## Table of elastic constant C12 and lattice parameter a for crystals with the bcc structure

Below are elastic constant C12 and lattice parameter a of 8 crystals with the bcc structure. We calculated them with CP2K at the optB88-vdW level.

| crystal | C12 (GPa) | a (Å) |
|---|---|---|
| K | 4.47 | 5.249 |
| Ba | 8.70 | 4.977 |
| Li | 12.96 | 3.433 |
| Nb | 137.70 | 3.319 |
| Ag | 88.81 | 3.315 |
| Ta | 158.52 | 3.312 |
| W | 198.64 | 3.180 |
| Mo | 163.56 | 3.162 |

The lattice parameter a and the elastic constant C12 tend to move in opposite directions. An example against the trend: Nb has a lattice parameter a of 3.319 Å, Ag one of 3.315 Å. The elastic constant C12 of Nb is 137.70 GPa, which is higher than 88.81 GPa for Ag. Of all entries, K has the largest lattice parameter a, 5.249 Å. Mo has the smallest one, 3.162 Å.